Values of transverse speed of sound and linear thermal expansion coefficient at 300 K in crystals that contain gallium

The 14 crystals that contain gallium in the table below were calculated with PET-OMAD-S in UPET, and for each we give the transverse speed of sound and linear thermal expansion coefficient at 300 K.

```
crystal       structure  transverse speed of sound (km/s)  linear thermal expansion at 300 K (×10⁻⁶/K)
CaGaSiH            P3m1                              3.32                                        18.91
LiGaGe     half-Heusler                              2.78                                        18.89
SrGaSnH            P3m1                              2.26                                        17.62
GaPd              P2_13                              2.24                                        14.31
VGaO4              Cmcm                              3.60                                        10.57
ScGaN2             R-3m                              4.11                                         9.10
Ga3As2N           I-4m2                              2.86                                         8.75
AlGa3O6              R3                              4.23                                         7.01
AlGa3Sb4          P-43m                              2.27                                         6.22
AlGa2Sb3           P3m1                              2.31                                         5.97
GaAlP2              R3m                              3.49                                         4.74
GaInN2              R3m                              3.21                                         4.56
GaB2Sb3            P3m1                              2.55                                         4.42
Al2GaAs2P            Cm                              3.14                                         3.67
```

The linear thermal expansion coefficient at 300 K is largest for CaGaSiH (18.91 ×10⁻⁶/K) and smallest for Al2GaAs2P (3.67 ×10⁻⁶/K). In this table, the linear thermal expansion coefficient at 300 K shows no clear dependence on the transverse speed of sound. Splitting the table, we find a mean linear thermal expansion coefficient at 300 K of 5.52 ×10⁻⁶/K for the 5 crystals that contain aluminium and of 11.90 ×10⁻⁶/K for all others.